### Gold vacancies and their outward shift of the neighbours, maximum shift of a host atom and defect formation energy

We consider 12 gold vacancies. Their outward shift of the neighbours, maximum shift of a host atom and defect formation energy were calculated with MACE at the MACE-MPA-0 level and are listed below.

\begin{tabular}{lrrrrr}
\hline
crystal & crystal structure & defect & mean outward shift of neighbours (Å) & max. shift of a host atom (Å) & defect formation energy (eV) \\
\hline
CsAuBr3 & I4/mmm & Au vacancy (4-fold site), cell of 29 atoms & 0.204 & 0.66 & 0.932 \\
SrAu2O4 & I4\_1/a & Au vacancy, cell of 27 atoms & 0.189 & 0.25 & 3.461 \\
HfAu2 & I4/mmm & Au vacancy, cell of 26 atoms & -0.057 & 0.18 & 0.836 \\
AuPd & R-3m & Au vacancy, cell of 31 atoms & -0.047 & 0.07 & 0.931 \\
ZnAu & CsCl type & Au vacancy, cell of 31 atoms & -0.106 & 0.11 & 0.428 \\
Sc3Ga8Au3 & Immm & Au vacancy (10-fold site), cell of 27 atoms & -0.154 & 0.48 & 0.530 \\
AuPt & P4/mmm & Au vacancy, cell of 31 atoms & -0.060 & 0.11 & 1.165 \\
Sr2Au2AsP & P-6m2 & Au vacancy (next to 3 P), cell of 23 atoms & -0.006 & 0.10 & 0.579 \\
NaAu2 & I4\_1/amd & Au vacancy, −0.5\% biaxial strain in the (001) plane, cell of 23 atoms & -0.039 & 0.07 & 0.259 \\
LiAuO & Cmme & Au vacancy, cell of 23 atoms & 0.018 & 0.38 & 0.483 \\
Na2AuAs & Cmcm & Au vacancy, cell of 31 atoms & -0.068 & 0.18 & 1.060 \\
AuO & C2/c & Au vacancy (next to 2 O), cell of 31 atoms & -0.066 & 0.09 & 0.503 \\
\hline
\end{tabular}

Sorting the crystals by defect formation energy gives no recognizable order in the outward shift of the neighbours. The Au vacancy in CsAuBr3 and the Au vacancy in AuPd have nearly the same defect formation energy (0.932 eV and 0.931 eV) but clearly different outward shifts of the neighbours: 0.204 Å and −0.047 Å.

All defects considered are neutral. Their energies are given for atoms exchanged with the pure elements.